### Density of states near the Fermi level and distance to the site's neighbours of point defects in crystals that contain copper

The table below gives the density of states near the Fermi level and distance to the site's neighbours of 8 point defects in crystals that contain copper. I calculated all values with rev-vdW-DF2 in VASP 6.6.1.

```
crystal   crystal structure                      defect  DOS within 0.4 eV of the Fermi level (states/eV per atom)  mean distance to neighbours (Å)
FeCuSe2              P4/nmm                      25% Co                                                       0.89                            2.475
Ta2CuS4                P3m1   C-doped, cell of 28 atoms                                                       0.44                            1.919
Nb2Al3Cu           P6_3/mmc                      25% Pd                                                       0.39                            2.521
VCuO4                  Imma                      25% Cr                                                       0.35                            1.638
Al2CuAg                P4mm                    12.5% Li                                                       0.34                            2.797
CuSn5O6                P4mm                     8.33% N                                                       0.19                            1.920
CuSnO2                 P4mm                      25% Ga                                                       0.18                            1.930
CuSn3O4                P4mm  Al-doped, cell of 32 atoms                                                       0.12                            1.835
```

The distance to the site's neighbours ranges from 1.638 Å for VCuO4 with 25% Cr to 2.797 Å for Al2CuAg with 12.5% Li. I find no clear connection between the distance to the site's neighbours and the density of states near the Fermi level of these crystals. Of the crystals in the table, 4 contain oxygen. Their mean distance to the site's neighbours is 1.831 Å, compared with 2.428 Å for the remaining ones.